**Calculated maximum shift of a host atom and defect formation energy of point defects in crystals that contain tellurium**

The maximum shift of a host atom and defect formation energy of 16 point defects in crystals that contain tellurium are given in the table below. None of these values is measured: each was calculated with PBE+D3(BJ) in the unnamed plane-wave code.

```
crystal      crystal structure                                                defect  max. shift of a host atom (Å)  defect formation energy (eV)
Bi3Te2Se                  P3m1            Bi vacancy (site 2 of 6), cell of 35 atoms                           0.26                          1.90
Ga3InTe2Se2               P3m1     Ga-on-Te antisite (site 1 of 2), cell of 32 atoms                           0.08                          2.04
Sb2Te2S                    R3m      S-on-Sb antisite (3-fold site), cell of 35 atoms                           0.35                          1.61
PtTe2                CdI2 type                      H interstitial, cell of 28 atoms                           0.42                          0.94
Hf2TeSe2S                 P3m1            Se vacancy (site 1 of 2), cell of 23 atoms                           0.03                          3.97
ZrTi2SnTe8                P2/m  Te vacancy (next to 2 Ti and 1 Zr), cell of 23 atoms                           0.45                          1.90
Bi3SbTe6                    Pm            Bi vacancy (site 3 of 3), cell of 29 atoms                           0.42                          2.20
Sb4Te3Se3                   Pm     Te-on-Se antisite (site 1 of 6), cell of 40 atoms                           0.12                          0.25
PtSnTe4                   P2/m  Te vacancy (next to 2 Pt and 1 Sn), cell of 23 atoms                           0.57                          1.44
TiSnTe4                   P2/m                          Ti vacancy, cell of 23 atoms                           0.56                          3.06
Ga2In2TeSe3                R3m                     Ga interstitial, cell of 33 atoms                           0.39                          1.11
VGaTe4                    P2/m                          Ga vacancy, cell of 23 atoms                           0.26                          0.92
HfTe2                CdI2 type                   Te-on-Hf antisite, cell of 27 atoms                           0.10                          4.49
WMoTe4                  P2_1/m            Te vacancy (site 4 of 4), cell of 23 atoms                           0.14                          2.34
Bi4Te3S3                  C2/m      S-on-Te antisite (3-fold site), cell of 30 atoms                           0.14                         -0.26
Hf2Te2SeS                   Cm                          Se vacancy, cell of 35 atoms                           0.35                          3.19
```

The maximum shift of a host atom is largest for the Te vacancy in PtSnTe4, at 0.57 Å, and smallest for the Se vacancy in Hf2TeSe2S, at 0.03 Å. Knowing the maximum shift of a host atom of a crystal in this table does not say much about its defect formation energy. The mean maximum shift of a host atom is 0.53 Å for the 3 crystals that contain tin and 0.24 Å for all the others.

Only neutral defects are considered, and their energies assume that atoms are exchanged with the pure elements.